For each of 7 crystals of space group R3m, the Young's modulus, maximum zone-centre phonon frequency without LO shift and Poisson's ratio given in the table were obtained from PET-OMAD-S calculations carried out with UPET 0.3.1.

| crystal | Young's modulus (GPa) | max. phonon at Γ, no LO shift (cm⁻¹) | Poisson's ratio |
|---|---|---|---|
| YSc2Al2N5 | 334 | 706 | 0.22 |
| Y2ScInN4 | 252 | 598 | 0.26 |
| TaAlSiC | 215 | 629 | 0.28 |
| Ga2In5As7 | 68 | 250 | 0.29 |
| In4AsP3 | 77 | 324 | 0.29 |
| TiCdAs2 | 33 | 303 | 0.34 |
| ZrHfRu2Sb2 | 73 | 179 | 0.41 |

In the majority of cases, the crystals of higher Poisson's ratio are those of lower maximum zone-centre phonon frequency without LO shift. One departure from the trend concerns TaAlSiC and Y2ScInN4. With 0.28 against 0.26, TaAlSiC has the higher Poisson's ratio, but its maximum zone-centre phonon frequency without LO shift (629 cm⁻¹) is higher than that of Y2ScInN4 (598 cm⁻¹).